Calculations with rSCAN in VASP gave minimum direct gap and lattice parameter c for 7 crystals of space group Cm that contain arsenic. The results are listed below.

| crystal | minimum direct gap (eV) | c (Å) |
|---|---|---|
| AlGaIn3As3P2 | 0.86 | 5.83 |
| Ga4As3P | 1.18 | 6.87 |
| Al4As3P | 2.07 | 6.88 |
| Ga3InAs4 | 0.39 | 7.06 |
| In4AsP3 | 0.79 | 7.27 |
| In2AsP | 0.50 | 7.35 |
| In4As3P | 0.26 | 7.41 |

- Where the minimum direct gap is larger, the lattice parameter c is mostly smaller.
- Compare Al4As3P and AlGaIn3As3P2. For Al4As3P, the minimum direct gap is 2.07 eV, for AlGaIn3As3P2 it is 0.86 eV. So the minimum direct gap of Al4As3P is larger. But the lattice parameter c of Al4As3P, 6.88 Å, is larger than that of AlGaIn3As3P2, 5.83 Å.
- The lattice parameter c is largest for In4As3P (7.41 Å) and smallest for AlGaIn3As3P2 (5.83 Å).
- For the 3 crystals that contain gallium, the lattice parameter c averages 6.59 Å. For the remaining crystals it averages 7.23 Å.